### Table of mean nearest-neighbour distance and maximum zone-centre phonon frequency without LO shift for crystals of three elements

Calculations with rev-vdW-DF2 in VASP gave mean nearest-neighbour distance and maximum zone-centre phonon frequency without LO shift for 7 crystals of three elements, as tabulated below.

```
crystal            mean nearest-neighbour distance (Å)  max. phonon at Γ, no LO shift (cm⁻¹)
In2Pb2Se5 (P-3m1)                                2.883                                 182.0
Mo2Se3S (P3m1)                                   2.498                                 424.4
SnPb3O6 (R3)                                     2.162                                 558.4
GePbC2 (P3m1)                                    2.056                                 601.5
MgCuO2 (P4mm)                                    1.962                                 703.2
B3PN2 (P-6m2)                                    1.643                                1530.2
FeH2O2 (P-3m1)                                   1.209                                3598.6
```

The order by maximum zone-centre phonon frequency without LO shift is the reverse of the order by mean nearest-neighbour distance, with no exception here. Of the crystals, 3 contain lead. Their maximum zone-centre phonon frequency without LO shift averages 447.3 cm⁻¹, against 1564.1 cm⁻¹ for the remainder.